Calculations with PBEsol in VASP give the change in volume per atom, density of states near the Fermi level and distance to the site's neighbours of the 9 point defects in crystals that contain germanium listed here.

```
crystal	crystal structure	defect	change in volume (%)	DOS within 0.4 eV of the Fermi level (states/eV per atom)	mean distance to neighbours (Å)
Ni2Ge	P6_3/mmc	Si-doped, cell of 36 atoms	-0.561	0.555	2.4702
Ca2Pd3Ge	R-3m	25% Zr	-2.658	0.513	3.1367
Hf2Ge	I4/mcm	Nb-doped, cell of 24 atoms	-0.857	0.432	3.1538
Ir4Si3Ge	Pmc2_1	16.7% As	1.999	0.399	2.5912
Si3GeC2	I-4m2	10% N	-1.454	0.236	1.8862
Si2Ge3C	P3m1	Bi-doped, cell of 24 atoms	3.407	0.186	2.6224
Si2Ge2C	R3m	8.33% Ga	0.126	0.179	1.9876
Ge3Sn	P3m1	Al-doped, cell of 36 atoms	0.060	0.137	2.5727
Si3Ge2SnC2	Pm	12.5% P	3.439	0.114	2.3808
```

The density of states near the Fermi level ranges from 0.114 states/eV per atom for Si3Ge2SnC2 with 12.5% P to 0.555 states/eV per atom for Si-doped Ni2Ge. As a rule, a higher density of states near the Fermi level goes with a smaller change in volume per atom, though the pattern is not strict. Si-doped Ni2Ge and Si3GeC2 with 10% N go against this tendency. The density of states near the Fermi level of Si-doped Ni2Ge is higher (0.555 states/eV per atom against 0.236 states/eV per atom), while its change in volume per atom is larger: -0.561 % against -1.454 %.